For 12 crystals that contain nitrogen, the volume per atom and density were calculated with PET-OMAD-S+D3(BJ), using UPET 0.3.1. The results are gathered in the table below. The mean atomic mass in the table is not a result of the calculations. It follows directly from the formula.

\begin{tabular}{lrrr}
\hline
crystal & volume per atom (Å³) & density (g/cm³) & mean atomic mass (u) \\
\hline
Al2In5As6N (Imm2) & 23.79 & 5.4 & 78 \\
GaInN2 (P3m1) & 13.18 & 6.7 & 53 \\
YInN2 (R-3m) & 13.04 & 7.4 & 58 \\
InAlN2 (P-4m2) & 12.56 & 5.6 & 42 \\
YAl2GaN4 (P-42m) & 12.16 & 4.6 & 34 \\
Y2ScGaN4 (R3m) & 11.95 & 6.1 & 44 \\
Sc3In2N5 (R-3m) & 11.43 & 6.3 & 43 \\
AlGa5N6 (Cm) & 11.04 & 5.8 & 38 \\
GaAlN2 (R3m) & 10.75 & 4.8 & 31 \\
Sc4AlInN6 (C2/m) & 10.67 & 5.3 & 34 \\
Al6GaN7 (R3m) & 10.44 & 3.7 & 24 \\
YAl3N4 (R-3m) & 9.53 & 4.9 & 28 \\
\hline
\end{tabular}

Of all the crystals listed, YInN2 has the highest density, at 7.4 g/cm³. The lowest density belongs to Al6GaN7, at 3.7 g/cm³. Crystals with a higher density tend to have a higher mean atomic mass as well. The tendency is not without exceptions. Compare Sc3In2N5 with Al2In5As6N: the density of Sc3In2N5, 6.3 g/cm³, is higher than the 5.4 g/cm³ of Al2In5As6N, and yet the mean atomic mass of Sc3In2N5, 43 u, is lower than that of Al2In5As6N, 78 u. Density is the mean atomic mass divided by the volume per atom. The atoms of Al2In5As6N are heavier than those of Sc3In2N5, but they also take up more room, 23.79 Å³ against 11.43 Å³, and this is why Al2In5As6N ends up less dense. The 8 crystals that contain aluminium have a mean density of 5.0 g/cm³, while the others average 6.6 g/cm³.